A comparison of mean nearest-neighbour distance and formation energy among crystals that contain platinum

The mean nearest-neighbour distance and formation energy shown below for 15 crystals that contain platinum were calculated with WC, with every run done in SIESTA 5.4.2.

```
crystal       structure  mean nearest-neighbour distance (Å)  formation energy (eV/atom)
Pt7Si4            P-6m2                               2.4586                      -0.419
Pt2Ru2Si3Ge          Pm                               2.4328                      -0.593
Co3Pt2Si10       I4/mmm                               2.3377                      -0.515
Rb2PtCl6          Fm-3m                               2.5924                      -1.450
Pd2Pt              Cmmm                               2.7466                      -0.023
Pt3Ru        Cu3Au type                               2.7485                       0.064
LiIn3Pt2            R3m                               2.6942                      -0.419
Rb2Pt3S4           Fmmm                               2.6128                      -0.803
PdPt3        Cu3Au type                               2.7648                      -0.024
AlGa7Pt4           Amm2                               2.5656                      -0.598
VPt           CsCl type                               2.6795                      -0.245
Pt4Bi7Sb             R3                               2.7652                      -0.195
Ni2Pt2Si3Ge          Pm                               2.3362                      -0.542
Na7Pt4Sb             R3                               2.7507                       0.062
Pt2SiGe          P2_1/c                               2.4589                      -0.578
```

Where the mean nearest-neighbour distance is larger, the formation energy is usually higher too. The rule does not hold for every pair. Although Rb2PtCl6 has the larger mean nearest-neighbour distance (2.5924 Å, compared with 2.3377 Å for Co3Pt2Si10), its formation energy of -1.450 eV/atom is lower than the -0.515 eV/atom of Co3Pt2Si10. Of all the crystals in the table, Pt4Bi7Sb has the largest mean nearest-neighbour distance (2.7652 Å) and Ni2Pt2Si3Ge has the smallest mean nearest-neighbour distance (2.3362 Å).